# Band gap and effective electron mass of crystals that contain oxygen

For 11 crystals that contain oxygen we calculated the band gap and effective electron mass with r2SCAN+rVV10 in the unnamed code, and the results are gathered in the table below. The geometries were taken from an earlier relaxation with PBE. Unlike the other columns, the mean atomic mass comes straight from the formula rather than from the calculations.

```json
[
  {"crystal": "LaGd3O6", "structure": "P3m1", "band gap (eV)": 4.042, "electron mass (mₑ)": 0.8, "mean atomic mass (u)": 71},
  {"crystal": "SrCaAg4O4", "structure": "C2", "band gap (eV)": 1.634, "electron mass (mₑ)": 1.0, "mean atomic mass (u)": 62},
  {"crystal": "SrCdAg4O4", "structure": "C2", "band gap (eV)": 0.754, "electron mass (mₑ)": 0.5, "mean atomic mass (u)": 70},
  {"crystal": "SrCaZr2O6", "structure": "Pmm2", "band gap (eV)": 3.911, "electron mass (mₑ)": 0.7, "mean atomic mass (u)": 41},
  {"crystal": "TiCo2SnO6", "structure": "R3", "band gap (eV)": 1.128, "electron mass (mₑ)": 1.6, "mean atomic mass (u)": 38},
  {"crystal": "ZnNiO2", "structure": "P1", "band gap (eV)": 0.781, "electron mass (mₑ)": 0.3, "mean atomic mass (u)": 39},
  {"crystal": "LaYSc2O6", "structure": "P4/mmm", "band gap (eV)": 3.007, "electron mass (mₑ)": 0.6, "mean atomic mass (u)": 41},
  {"crystal": "BaSrAg4O4", "structure": "C2", "band gap (eV)": 1.848, "electron mass (mₑ)": 1.0, "mean atomic mass (u)": 72},
  {"crystal": "SiSn3O8", "structure": "Pmmm", "band gap (eV)": 1.483, "electron mass (mₑ)": 0.2, "mean atomic mass (u)": 43},
  {"crystal": "SrCaTi2O6", "structure": "Pmm2", "band gap (eV)": 2.455, "electron mass (mₑ)": 0.7, "mean atomic mass (u)": 32},
  {"crystal": "HfCo2WO8", "structure": "Amm2", "band gap (eV)": 1.028, "electron mass (mₑ)": 3.1, "mean atomic mass (u)": 51}
]
```

Knowing the effective electron mass of a crystal here does not tell you much about its mean atomic mass, since the two are not related in any obvious way. The effective electron mass ranges from 0.2 mₑ for SiSn3O8 up to 3.1 mₑ for HfCo2WO8.